**Calculated volume per atom and density for crystals of space group Pmm2**

Here we collect 15 crystals of space group Pmm2 and list their volume per atom and density. All values were calculated with PET-OMat-S, using UPET 0.3.1.

<table>
<tr><th>crystal</th><th>volume per atom (Å³)</th><th>density (g/cm³)</th></tr>
<tr><td>AlGa3P4</td><td>20.87</td><td>3.581</td></tr>
<tr><td>Nb3VCN3</td><td>10.67</td><td>7.463</td></tr>
<tr><td>Co3Ni3Sn2</td><td>12.96</td><td>9.454</td></tr>
<tr><td>InBSbAs</td><td>23.25</td><td>5.755</td></tr>
<tr><td>In3Ni2Cu2Sn</td><td>17.32</td><td>8.481</td></tr>
<tr><td>ScTiSb2O6</td><td>14.11</td><td>5.089</td></tr>
<tr><td>MnFeNiPt</td><td>13.11</td><td>11.543</td></tr>
<tr><td>Mg2Cd2Te3S</td><td>32.37</td><td>4.414</td></tr>
<tr><td>In4Sb2AsP</td><td>32.11</td><td>5.227</td></tr>
<tr><td>VSiSnC</td><td>16.49</td><td>5.279</td></tr>
<tr><td>Si3GeC2</td><td>13.39</td><td>3.739</td></tr>
<tr><td>Mn2FeNi4Pt</td><td>12.02</td><td>10.284</td></tr>
<tr><td>MnFe2Ni8Pt</td><td>11.57</td><td>9.939</td></tr>
<tr><td>Ta3NbO10</td><td>12.85</td><td>7.345</td></tr>
<tr><td>RuOsB4</td><td>9.15</td><td>10.116</td></tr>
</table>

As a rule, the crystals with a larger volume per atom have a lower density, though the rule is not strict. InBSbAs and Si3GeC2 run against this: InBSbAs has the larger volume per atom (23.25 Å³ against 13.39 Å³), yet its density is higher (5.755 g/cm³ against 3.739 g/cm³).

The comparison of InBSbAs and Si3GeC2 shows that volume alone does not set the density. InBSbAs has the larger volume per atom, yet its mean atomic mass of 81 u exceeds the 30 u of Si3GeC2 by enough to make InBSbAs the denser crystal. The 3 crystals that contain indium have a mean volume per atom of 24.23 Å³. For the others the mean is 14.96 Å³. Of all the crystals listed, Mg2Cd2Te3S has the largest volume per atom (32.37 Å³) and RuOsB4 the smallest (9.15 Å³).